Calculated formation energy, maximum zone-centre phonon frequency without LO shift and mean nearest-neighbour distance of crystals that contain zirconium

We calculated the formation energy, maximum zone-centre phonon frequency without LO shift and mean nearest-neighbour distance of 11 crystals that contain zirconium using MACE-MPA-0 as implemented in MACE, and the results are collected in the following table.

| crystal | structure | formation energy (eV/atom) | max. phonon at Γ, no LO shift (cm⁻¹) | mean nearest-neighbour distance (Å) |
|---|---|---|---|---|
| ZrO2 | Pbcn | -3.50 | 707.54 | 2.1038 |
| Ba2ZrTiO6 | Fm-3m | -3.30 | 736.59 | 2.2046 |
| BaSc2ZrO6 | R32 | -3.29 | 703.89 | 2.0838 |
| NaLaZr2O6 | I-42m | -3.27 | 754.15 | 2.2028 |
| NaLaZr2O6 | Amm2 | -3.27 | 774.97 | 2.1408 |
| Ba2ZrSnO6 | Fm-3m | -2.88 | 715.87 | 2.2779 |
| Zr2HfN3 | P2_1/m | -1.78 | 481.59 | 2.2576 |
| ZrTi3TaN5 | I4mm | -1.58 | 588.28 | 2.0998 |
| ZrHfSi2 | P2_1/m | -0.89 | 349.67 | 2.5790 |
| Zr3Ti4NbSi8 | Pmm2 | -0.52 | 363.45 | 2.6214 |
| ZrHfNb2Si4 | Pmm2 | -0.45 | 366.52 | 2.6337 |

Among the crystals in the table, ZrHfNb2Si4 has the highest formation energy (-0.45 eV/atom), whereas ZrO2 has the lowest (-3.50 eV/atom). In general, a higher maximum zone-centre phonon frequency without LO shift goes along with a lower formation energy in this set. This trend does not hold for every pair, however. Of NaLaZr2O6 (Amm2) and ZrO2, NaLaZr2O6 (Amm2) has the higher maximum zone-centre phonon frequency without LO shift (774.97 cm⁻¹ against 707.54 cm⁻¹), yet its formation energy (-3.27 eV/atom) is higher than that of ZrO2 (-3.50 eV/atom). A further exception concerns Ba2ZrSnO6 and BaSc2ZrO6: although Ba2ZrSnO6 has the higher maximum zone-centre phonon frequency without LO shift (715.87 cm⁻¹ against 703.89 cm⁻¹), its formation energy of -2.88 eV/atom is higher than the -3.29 eV/atom found for BaSc2ZrO6.